For 15 crystals of space group P-6m2 we compute the density, volume per atom and Fermi velocity with PW91 in SIESTA. The table gives the values.

```
crystal	density (g/cm³)	volume per atom (Å³)	mean Fermi velocity (×10⁵ m/s)
ZnSiN2	4.232	11.915	4.85
ZnCdAsCl	4.637	25.800	3.95
Ti2V	5.087	15.960	2.07
ZrTiN2	6.330	10.960	4.09
TaInS2	6.899	21.654	5.06
TaInSe2	7.545	24.965	4.44
NbMoN2	8.551	10.528	3.72
CuPd2Sn	8.790	18.660	6.50
TiAlW	8.937	16.023	4.96
NbAlW	9.898	16.986	4.37
Cu2AuSn	10.067	18.258	9.53
Co2AuSn	10.517	17.113	2.44
Hf2V	11.571	19.514	2.65
HfAlW	12.036	17.903	6.05
TaAlW	12.735	17.027	4.75
```

The Fermi velocity does not follow the volume per atom in any clear way across these crystals. The 3 crystals that contain tin have a mean Fermi velocity of 6.16 ×10⁵ m/s, and the others have one of 4.25 ×10⁵ m/s. Cu2AuSn has the highest Fermi velocity in the table (9.53 ×10⁵ m/s), and Ti2V has the lowest Fermi velocity (2.07 ×10⁵ m/s).